Minimum direct gap and formation energy for a set of crystals that contain oxygen

Calculated with r2SCAN+D3(BJ)-ATM in the unnamed plane-wave code, the minimum direct gap and formation energy of 17 crystals that contain oxygen are collected in the table below.

| crystal | structure | minimum direct gap (eV) | formation energy (eV/atom) |
|---|---|---|---|
| H5C9SClO | P-1 | 1.443 | -0.1656 |
| TeSeO6 | R-3 | 1.690 | -0.6029 |
| Bi4S3O3 | C2 | 1.747 | -0.7959 |
| LiBiTeO6 | Imma | 0.899 | -1.1092 |
| K2O | antifluorite | 2.860 | -1.2239 |
| MgZnH4O4 | C2/m | 4.049 | -1.5848 |
| SnO2 | Pbcn | 2.144 | -1.9008 |
| MgZn2O3 | P3m1 | 1.783 | -2.0455 |
| NaMgGaO3 | C2/c | 3.133 | -2.1218 |
| NbSbO4 | P2_1/c | 2.534 | -2.2734 |
| TiGeO4 | I-4m2 | 3.073 | -2.5420 |
| NaMgBO3 | C2/c | 4.689 | -2.6504 |
| NbAlO4 | P-1 | 3.380 | -2.9931 |
| TaAlO4 | C2/m | 4.992 | -3.2142 |
| YTaSi2O8 | I-4m2 | 4.070 | -3.2526 |
| Sr2HfSiO6 | Fm-3m | 4.928 | -3.4366 |
| HfO2 | P2_1/c | 4.674 | -3.8329 |

Of all entries, H5C9SClO has the highest formation energy at -0.1656 eV/atom, while HfO2 has the lowest at -3.8329 eV/atom. Where minimum direct gap is larger, formation energy is usually lower. One exception: MgZnH4O4 has the larger minimum direct gap (4.049 eV against 2.534 eV for NbSbO4), yet its formation energy (-1.5848 eV/atom) is higher than that of NbSbO4 (-2.2734 eV/atom). Comparing K2O with MgZn2O3 gives another exception. The minimum direct gap is larger for K2O (2.860 eV, compared with 1.783 eV for MgZn2O3), yet the formation energy of K2O is higher (-1.2239 eV/atom, compared with -2.0455 eV/atom for MgZn2O3). For MgZnH4O4 and YTaSi2O8, minimum direct gap is almost identical at 4.049 eV and 4.070 eV, whereas formation energy differs clearly, at -1.5848 eV/atom and -3.2526 eV/atom.

These results say nothing about whether each crystal can be made. Several of the candidates exist only on paper.